# Calculated values of band gap, density, minimum optical phonon frequency and volume per atom for crystals of two elements

The band gap, density, minimum optical phonon frequency and volume per atom of 13 crystals of two elements are listed in the table below. All values were calculated with rSCAN in VASP 6.6.1.

| crystal | structure | band gap (eV) | density (g/cm³) | min. optical phonon at Γ (cm⁻¹) | volume per atom (Å³) |
|---|---|---|---|---|---|
| MgC2 | I4/mmm | 2.0 | 2.21 | 147.2 | 12.13 |
| Si3Ge | P3m1 | 0.6 | 3.14 | 94.4 | 20.72 |
| SrC2 | I4/mmm | 2.0 | 3.25 | 197.9 | 19.02 |
| AlN | wurtzite | 5.0 | 3.29 | 250.9 | 10.34 |
| MgF2 | fluorite | 7.4 | 3.53 | 268.7 | 9.76 |
| Si3Sn | P3m1 | 0.2 | 3.58 | 75.7 | 23.52 |
| AlAs | wurtzite | 2.1 | 3.70 | 77.2 | 22.86 |
| BaC2 | I4/mmm | 1.9 | 3.84 | 163.4 | 23.28 |
| InP | wurtzite | 1.1 | 4.71 | 65.5 | 25.68 |
| NiSi2 | fluorite | 0.0 | 4.89 | 314.5 | 12.99 |
| CoSi2 | fluorite | 0.0 | 5.10 | 337.9 | 12.49 |
| GaAs | wurtzite | 0.9 | 5.27 | 111.9 | 22.78 |
| GeO2 | P4_2/mnm | 2.3 | 6.17 | 160.8 | 9.39 |

In most cases, the minimum optical phonon frequency is lower where the volume per atom is larger. An exception to this tendency is provided by NiSi2 and GeO2: NiSi2 has the larger volume per atom of the two (12.99 Å³ against 9.39 Å³), yet its minimum optical phonon frequency (314.5 cm⁻¹) is higher than that of GeO2 (160.8 cm⁻¹). Values of the minimum optical phonon frequency range from 65.5 cm⁻¹ for InP to 337.9 cm⁻¹ for CoSi2.